### Change in volume per atom and maximum gap near the Fermi level: point defects in crystals that contain arsenic

Below are 17 point defects in crystals that contain arsenic, each with its change in volume per atom and maximum gap near the Fermi level as calculated with PBEsol in VASP.

```
crystal      crystal structure                                                               defect  change in volume (%)  max. gap near the Fermi level (eV)
Mg2HfSiAs4                 I-4                                           In-doped, cell of 32 atoms                  1.74                                0.85
AlBAs2              I2_12_12_1                                           Se-doped, cell of 32 atoms                 -0.11                                0.64
Al3Ga2As3P2                 Cm                                                             11.1% Si                 -0.81                                1.32
Al2GaAs2P                 P3m1                                            S-doped, cell of 24 atoms                 -1.27                                1.01
AlGaIn2As4               P-42m                                           Si-doped, cell of 32 atoms                 -0.90                                0.21
Ca4As2O                 I4/mmm                                                               25% Sn                  4.38                                0.76
Al3In2As5                 Imm2                                           Se-doped, cell of 30 atoms                  0.80                                0.72
Na2MgZnAs2               P-4m2    Ag-doped, −2% biaxial strain in the (001) plane, cell of 24 atoms                  0.91                                0.39
Ga4In2AsP5                  Pm                                                               10% Ge                  1.06                                0.56
AlGaAsP                    R3m                                           In-doped, cell of 28 atoms                  1.53                                0.99
Al4As3P                   Amm2                                           Sn-doped, cell of 32 atoms                  1.69                                0.59
KNaMg2As2                 Pmm2  Si-doped, −1.5% biaxial strain in the (100) plane, cell of 24 atoms                  0.20                                0.85
Al2In3AsP4                  Cm                                           Hg-doped, cell of 30 atoms                 -0.27                                1.00
Al3In5AsP7                  Cm                                                               20% Pb                  2.33                                0.27
SrInAs                    P3m1                                                             16.7% Na                 -1.73                                0.27
Al3BAs4                   Amm2                                           Zn-doped, cell of 32 atoms                  2.19                                0.77
CdSiAs2                  I-42d                                           In-doped, cell of 32 atoms                  0.88                                0.40
```

The maximum gap near the Fermi level ranges from 0.21 eV for Si-doped AlGaIn2As4 up to 1.32 eV for Al3Ga2As3P2 with 11.1% Si. In this table the maximum gap near the Fermi level and the change in volume per atom show no clear relation. Split the table: 6 crystals contain indium. Their mean maximum gap near the Fermi level is 0.51 eV, against 0.78 eV for the rest.